### Calculated band gap and volume per atom for crystals that contain indium

The table lists band gap and volume per atom for 15 crystals that contain indium, calculated with LDA in CP2K.

```
crystal            band gap (eV)  volume per atom (Å³)
In2BiSb (P-4m2)            0.000                35.135
In2TeSe (P-6m2)            0.000                31.415
Al5InSb5As (Pm)            0.791                28.155
In2GeTe3S (R3m)            0.000                26.357
Al2In2BiP3 (Pm)            0.000                24.807
GaInAsP (P-4m2)            0.320                23.484
NaInSe2 (R-3m)             0.891                23.120
Na3ScIn2S6 (C2/m)          1.686                19.865
ScInN2 (Pmc2_1)            1.817                14.467
YAlIn2N4 (I-42m)           1.261                14.213
ScGa2InN4 (P-42m)          1.857                12.805
Ga3InN4 (Pm)               1.043                12.168
ScInO3 (R32)               2.859                11.912
ZnIn2GeO6 (P-6m2)          0.000                11.680
Al5InN6 (C2/m)             3.253                 8.845
```

Where the volume per atom is larger, the band gap is smaller in most cases. The comparison between Na3ScIn2S6 and ZnIn2GeO6 breaks the pattern. The volume per atom is 19.865 Å³ for Na3ScIn2S6 and 11.680 Å³ for ZnIn2GeO6, but the band gap of Na3ScIn2S6, 1.686 eV, is larger than the 0.000 eV found for ZnIn2GeO6.

Some of these crystals exist only on paper, and the calculations do not tell which of them can be made.